We collect here the formation energy, mean nearest-neighbour distance and density of 15 crystals that contain antimony. Each value was computed with LDA using SIESTA.

| crystal | structure | formation energy (eV/atom) | mean nearest-neighbour distance (Å) | density (g/cm³) |
|---|---|---|---|---|
| B3SbN4 | C2/m | -0.9873 | 1.539 | 4.1 |
| ZnSiSbAs | I2_12_12_1 | 0.0361 | 2.455 | 5.0 |
| MgSiSbAs | I2_12_12_1 | -0.1384 | 2.490 | 4.0 |
| Al2In6Sb2As5P | Imm2 | -0.2263 | 2.536 | 5.2 |
| Ga2In2Sb3As | Pmm2 | -0.1235 | 2.607 | 5.7 |
| In6SbAs5 | P3m1 | -0.1833 | 2.630 | 5.7 |
| AlSb | Pa-3 | -0.0682 | 2.639 | 4.7 |
| V3BiSb | R-3m | 0.0296 | 2.653 | 9.2 |
| AuSbAsCl | P3m1 | -0.0745 | 2.714 | 8.2 |
| GaIn2BiSb2 | Imm2 | -0.0319 | 2.752 | 6.3 |
| Sb2TeSe2 | R-3m | -0.1985 | 2.885 | 6.4 |
| Sb3Se2S | P-3m1 | -0.1276 | 2.898 | 6.3 |
| ScGe2SbTe5 | P3m1 | -0.4199 | 2.901 | 6.3 |
| Bi3Sb5 | R3m | 0.0075 | 2.956 | 8.2 |
| Sb4Te5Se | C2/m | -0.1571 | 3.013 | 6.5 |

The data show a tendency for the mean nearest-neighbour distance and the density to move together. A crystal with a larger mean nearest-neighbour distance mostly has a higher density. ScGe2SbTe5 runs against this tendency when compared with V3BiSb. Its mean nearest-neighbour distance is larger, with 2.901 Å as opposed to 2.653 Å. Its density, however, is lower, with 6.3 g/cm³ as opposed to 9.2 g/cm³. The tendency also fails for Sb3Se2S and AuSbAsCl. Of the two, Sb3Se2S has the larger mean nearest-neighbour distance, at 2.898 Å, while AuSbAsCl has 2.714 Å. The density of Sb3Se2S, at 6.3 g/cm³, is lower than that of AuSbAsCl, at 8.2 g/cm³.